## Computed ionisation energy and effective hole mass of sheets that contain selenium

Here are 6 sheets that contain selenium with their ionisation energy and effective hole mass, calculated with r2SCAN+D3(BJ) using VASP 6.6.1. The crystal structures were relaxed with PBE+D3(BJ) before these calculations.

```json
[
  {"crystal": "Bi2Se3", "form": "2 layers", "ionisation energy (eV)": 5.775, "hole mass (mₑ)": 3.7},
  {"crystal": "Sb2SeSI2", "form": "single layer", "ionisation energy (eV)": 6.301, "hole mass (mₑ)": 2.6},
  {"crystal": "InSe", "form": "2 layers", "ionisation energy (eV)": 5.915, "hole mass (mₑ)": 2.3},
  {"crystal": "Bi2Sb4Te3Se6", "form": "2 layers", "ionisation energy (eV)": 5.377, "hole mass (mₑ)": 2.1},
  {"crystal": "GaInSe2", "form": "4 layers", "ionisation energy (eV)": 5.711, "hole mass (mₑ)": 1.5},
  {"crystal": "Sb2Se3", "form": "2 layers", "ionisation energy (eV)": 5.128, "hole mass (mₑ)": 0.7}
]
```

On the whole, the effective hole mass rises with the ionisation energy in this table. Against this, Sb2SeSI2 has a higher ionisation energy than Bi2Se3 (6.301 eV against 5.775 eV), while its effective hole mass is smaller: 2.6 mₑ against 3.7 mₑ. Bi2Se3 has the largest effective hole mass in the table, at 3.7 mₑ, and Sb2Se3 the smallest, at 0.7 mₑ.